### Calculated density and mean nearest-neighbour distance for crystals of space group P-4m2

This table covers 10 crystals of space group P-4m2. The columns give density and mean nearest-neighbour distance, calculated with AM05 using VASP. The formula of each crystal fixes its mean atomic mass. The calculations play no part in it.

```
crystal     density (g/cm³)  mean atomic mass (u)  mean nearest-neighbour distance (Å)
MnAl2FeSn2              6.7                    67                               2.5612
RbYCdN2                 4.5                    63                               2.4740
NbV5Sn2                 7.9                    73                               2.4887
Ga2AsP                  4.8                    61                               2.3910
Zn2SeS                  4.8                    60                               2.3665
KYCdN2                  4.0                    54                               2.4515
NaYCdN2                 4.2                    50                               2.4015
Zn2SO                   4.9                    45                               2.0965
GaAlN2                  4.7                    31                               1.9081
SiGe3                   4.6                    61                               2.4288
```

The largest mean nearest-neighbour distance belongs to MnAl2FeSn2. The smallest belongs to GaAlN2. Where the mean atomic mass is higher, the mean nearest-neighbour distance is usually larger too. The tendency does not hold for Ga2AsP and KYCdN2. Ga2AsP has a higher mean atomic mass (61 u vs. 54 u). Its mean nearest-neighbour distance is nonetheless smaller (2.3910 Å vs. 2.4515 Å). The mean nearest-neighbour distance increases steadily along NaYCdN2 2.4015 Å, KYCdN2 2.4515 Å, RbYCdN2 2.4740 Å. Only one element changes, going down its group.